Table: density and volume per atom for crystals that contain iodine

For this entry we calculated the density and volume per atom of 10 crystals that contain iodine, using SevenNet-0 as implemented in SevenNet.

| crystal | structure | density (g/cm³) | volume per atom (Å³) |
|---|---|---|---|
| CaIF | P6_3/mmc | 2.708 | 38.01 |
| Ca2Cd2SbAsI2 | Fmm2 | 3.803 | 41.24 |
| Cs6I4O | R-3c | 3.788 | 52.64 |
| Cu2IF | P3m1 | 6.124 | 18.51 |
| Co2PI | P-6m2 | 6.791 | 16.86 |
| Sr2IN | R-3m | 4.763 | 27.56 |
| CuI | zinc blende | 5.702 | 27.73 |
| Rb2HfI3Cl3 | Fmm2 | 3.863 | 39.95 |
| Bi4SbIO4 | C2/m | 8.725 | 21.86 |
| Rb2HfI5Cl | I4mm | 4.255 | 44.20 |

The highest density belongs to Bi4SbIO4, with 8.725 g/cm³, and the lowest density to CaIF, with 2.708 g/cm³. On the whole, the density goes down as the volume per atom goes up. Expect some exceptions.

Take Rb2HfI5Cl (volume per atom 44.20 Å³, density 4.255 g/cm³) and CaIF (volume per atom 38.01 Å³, density 2.708 g/cm³). The first has the larger volume per atom, but its density is higher, which goes against the trend. The higher density of Rb2HfI5Cl compared with CaIF, despite its larger volume per atom, comes from its heavier atoms: 113.26 u on average against 61.99 u. Density is the mean atomic mass divided by the volume per atom, so nothing else is needed to explain it.